Every value in the table below is a calculated one: GPAW 26.7.0 was used with PBE to obtain the ionisation energy and minimum direct gap of 10 films with (100) faces. The structures themselves come from an earlier relaxation with PBEsol, not from the method used for the properties.

```
crystal	crystal structure	film	ionisation energy (eV)	minimum direct gap (eV)
CsScF4(100)	I-4m2	12.2 Å	7.74	5.703
LiGeBO4(100)	I-4	11.3 Å	7.18	3.629
HfO2(100)	P4_2/nmc	12.4 Å	5.36	3.629
TiO2(100)	Pbcn	9.1 Å	7.77	2.482
LiCuBr2(100)	Pmn2_1	6.0 Å	5.24	2.448
Zn2NCl(100)	Pna2_1	9.1 Å	5.69	1.970
Al2InAsP2(100)	Imm2	8.0 Å	5.33	1.616
Rb2S3(100)	Cmc2_1	11.0 Å	4.46	1.401
ZnCdHgTe3(100)	Imm2	9.0 Å	5.05	1.166
Al4GaAs5(100)	Imm2	8.0 Å	5.28	1.131
```

A larger minimum direct gap and a higher ionisation energy tend to go together in these crystals, even if not every crystal fits the pattern. LiCuBr2(100) and Al2InAsP2(100) are an example that does not fit. Although the minimum direct gap of LiCuBr2(100) is larger (2.448 eV, versus 1.616 eV for Al2InAsP2(100)), its ionisation energy is lower (5.24 eV, versus 5.33 eV).